## Calculated density, mean nearest-neighbour distance and band gap of crystals that contain sulfur

The table below lists the density, mean nearest-neighbour distance and band gap of 16 crystals that contain sulfur, which we calculate with HSE06+D3(BJ) in the unnamed plane-wave code. The column for mean atomic mass comes from the formula alone and not from the calculations.

\begin{tabular}{lrrrrr}
\hline
crystal & structure & density (g/cm³) & mean atomic mass (u) & mean nearest-neighbour distance (Å) & band gap (eV) \\
\hline
ZrHf3S8 & P-3m1 & 5.747 & 74 & 2.530 & 1.50 \\
Te2S & Fmmm & 5.723 & 96 & 2.702 & 0.00 \\
GaInSeS2 & Cmc2\_1 & 4.853 & 66 & 2.341 & 2.44 \\
In2S3 & Cmc2\_1 & 4.730 & 65 & 2.463 & 2.29 \\
Ga2Se3S2 & Cm & 4.713 & 63 & 2.367 & 1.58 \\
SnS2 & P6\_3/mmc & 4.696 & 61 & 2.582 & 0.82 \\
SnS2 & CdI2 type & 4.651 & 61 & 2.546 & 2.21 \\
GaInS3 & Cmc2\_1 & 4.342 & 56 & 2.317 & 2.86 \\
SnS2 & P4\_2/nmc & 4.083 & 61 & 2.397 & 2.09 \\
GaS & C2/m & 4.044 & 51 & 2.321 & 2.65 \\
ZrS3 & P2\_1/m & 3.938 & 47 & 2.320 & 1.89 \\
ZrTiS6 & Pm & 3.701 & 41 & 2.275 & 1.44 \\
H2SeC6S2I2 & P-1 & 3.538 & 36 & 1.491 & 0.24 \\
GeS2 & P4\_2/nmc & 3.531 & 46 & 2.223 & 2.36 \\
SiS2 & CdI2 type & 2.973 & 31 & 2.281 & 2.22 \\
As2H2C9S2Cl2 & P-1 & 2.468 & 23 & 1.451 & 1.57 \\
\hline
\end{tabular}

The density ranges from 2.468 g/cm³ for As2H2C9S2Cl2 to 5.747 g/cm³ for ZrHf3S8. On the whole, the mean atomic mass rises with the density, with some exceptions. ZrHf3S8 and Te2S go against this tendency: ZrHf3S8 has the higher density (5.747 g/cm³ against 5.723 g/cm³), yet its mean atomic mass is lower (74 u against 96 u).